Calculated elastic constant C44 and bulk modulus of crystals of space group P4mm

The following table gives 19 crystals of space group P4mm together with their elastic constant C44 and bulk modulus, as obtained from MACE-MPA-0 calculations run in MACE 0.3.16.

| crystal | C44 (GPa) | bulk modulus (GPa) |
|---|---|---|
| Ga2Fe3Co3Ir2 | 118.7 | 206 |
| Cu4SnAs | 15.9 | 97 |
| HfTiCN | 155.1 | 268 |
| Th2BiIO2 | 48.7 | 54 |
| HfAlCoRh | 79.5 | 182 |
| MnNi9PtRu | 123.5 | 204 |
| AlNiCuAg | 74.8 | 114 |
| NiCuPtMo9 | 86.2 | 250 |
| TiFe2Pd | 71.0 | 149 |
| HfTaNbRu3 | 34.2 | 179 |
| ZrTi2Pb3O9 | 8.7 | 63 |
| CoCu3Sb2 | 41.6 | 106 |
| CeB5C | 80.6 | 214 |
| Hf3MoC2N2 | 122.9 | 282 |
| Ga2Fe3Co3Ni2 | 120.5 | 176 |
| Al3CoNiRu | 111.5 | 178 |
| Pt2SiGe | 50.9 | 179 |
| SrTiRu2Si2 | 12.0 | 70 |
| ZrTi2NbN4 | 85.3 | 262 |

Hf3MoC2N2 stands out with the highest bulk modulus in the table (282 GPa), while the lowest bulk modulus belongs to Th2BiIO2 (54 GPa). Crystals with a higher elastic constant C44 tend to have a higher bulk modulus as well, although the trend is not strict. Look at Ga2Fe3Co3Ni2 and CeB5C to see that the rule is not strict: Ga2Fe3Co3Ni2 has a higher elastic constant C44 (120.5 GPa against 80.6 GPa), but a lower bulk modulus (176 GPa against 214 GPa). Taking the mean bulk modulus of the 3 crystals that contain nitrogen gives 271 GPa, and the same mean for all the others gives 151 GPa. A similar elastic constant C44 does not guarantee a similar bulk modulus. Hf3MoC2N2 has 122.9 GPa and Ga2Fe3Co3Ni2 has 120.5 GPa, yet their bulk modulus values are 282 GPa and 176 GPa. It should be kept in mind that these calculations cannot show whether each crystal can be made. Some exist only on paper.